Calculated values only: minimum direct gap, electron affinity and ionisation energy of 7 sheets that contain iodine, obtained with Quantum ESPRESSO 7.5 at the LDA level. Geometries come from an earlier relaxation with PBE+D3(BJ).

| crystal | form | minimum direct gap (eV) | electron affinity (eV) | ionisation energy (eV) |
|---|---|---|---|---|
| HfIN | single layer | 2.083 | 4.33 | 5.217 |
| NbI2O | single layer | 0.747 | 4.75 | 5.450 |
| NbIBrO | single layer | 0.756 | 4.79 | 5.512 |
| Sb2S2IBr | 2 layers | 1.544 | 4.33 | 5.865 |
| CdPbI4 | 2 layers | 2.346 | 4.32 | 6.330 |
| CdI2 | 2 layers | 2.306 | 4.33 | 6.449 |
| LiIO4 | 5 layers | 1.698 | 7.20 | 8.865 |

Of all entries, CdPbI4 has the largest minimum direct gap (2.346 eV) and NbI2O the smallest (0.747 eV). A larger minimum direct gap tends to come with a smaller electron affinity in this set. LiIO4 and NbI2O go against this: LiIO4 has the larger minimum direct gap (1.698 eV against 0.747 eV), yet its electron affinity is larger, 7.20 eV against 4.75 eV. Mean minimum direct gap: 1.067 eV for the 3 crystals that contain oxygen, 2.070 eV for all others.